**Density of states near the Fermi level, net spin moment per atom and density of crystals that contain chromium**

Using VASP with PBE, we computed the density of states near the Fermi level, net spin moment per atom and density of 10 crystals that contain chromium. The table gives the values. PBE typically overestimates volumes slightly, so its densities are slightly low.

```
crystal	DOS within 0.2 eV of the Fermi level (states/eV per atom)	net moment per atom (μB)	density (g/cm³)
HfTa2CrN4 (P3m1)	0.5	0.18	10.4
LaCrGe2 (Cmcm)	0.6	0.87	6.4
ZrHfCr2N4 (P2/m)	0.2	0.51	8.7
Nb2CrWN4 (P-3m1)	0.4	0.14	9.8
TaCrP2 (P3m1)	0.7	0.35	6.8
CrAs (NiAs type)	0.6	1.24	6.5
CrSe (zinc blende)	0.7	2.00	4.4
CrSe (wurtzite)	0.7	2.00	4.4
CrGeTe2 (Pnnm)	0.3	1.00	6.2
Li3Zn3Cr2 (P4mm)	0.5	0.95	4.2
```

The density and the net spin moment per atom mostly moved in opposite directions: where the density was higher, the net spin moment per atom was usually smaller. Comparing CrAs with Li3Zn3Cr2 gave an exception. CrAs had a higher density, 6.5 g/cm³ against 4.2 g/cm³, and still a net spin moment per atom that was larger, 1.24 μB against 0.95 μB. We split the table into the 3 crystals that contain nitrogen and the rest. Their mean net spin moments per atom were 0.28 μB and 1.20 μB.